For 12 crystals that contain oxygen, we calculated the minimum direct gaps with PBE+D4 as implemented in VASP 6.6.1. The calculations used structures that had previously been relaxed with PBE. The calculations do not provide the mean atomic mass. It is obtained from the formula of each crystal.

| crystal | structure | mean atomic mass (u) | minimum direct gap (eV) |
|---|---|---|---|
| Ag2O3 | Fdd2 | 52.75 | 0.585 |
| ZnO | wurtzite | 40.69 | 0.727 |
| AlGaIn2O6 | P-6m2 | 42.23 | 1.956 |
| BaSrO2 | P4/mmm | 64.24 | 2.280 |
| Mg2ZnO3 | Immm | 27.00 | 3.293 |
| MgO | P6_3mc | 20.15 | 3.453 |
| Na2MgSi2O6 | R-3 | 20.22 | 3.639 |
| Li2MgSi2O6 | R-3 | 17.30 | 3.797 |
| LaBO3 | P2_1/m | 39.54 | 4.251 |
| Al2O3 | C2/m | 20.39 | 4.779 |
| CsClO4 | F-43m | 38.73 | 5.281 |
| SiO2 | P4_32_12 | 20.03 | 5.425 |

Across the table, the minimum direct gap spans from 0.585 eV for Ag2O3 up to 5.425 eV for SiO2. A larger minimum direct gap generally goes with a lower mean atomic mass, although not in every case. The tendency does not hold for CsClO4 and MgO. Although CsClO4 has a larger minimum direct gap, 5.281 eV compared with 3.453 eV, its mean atomic mass of 38.73 u is higher than the 20.15 u of MgO.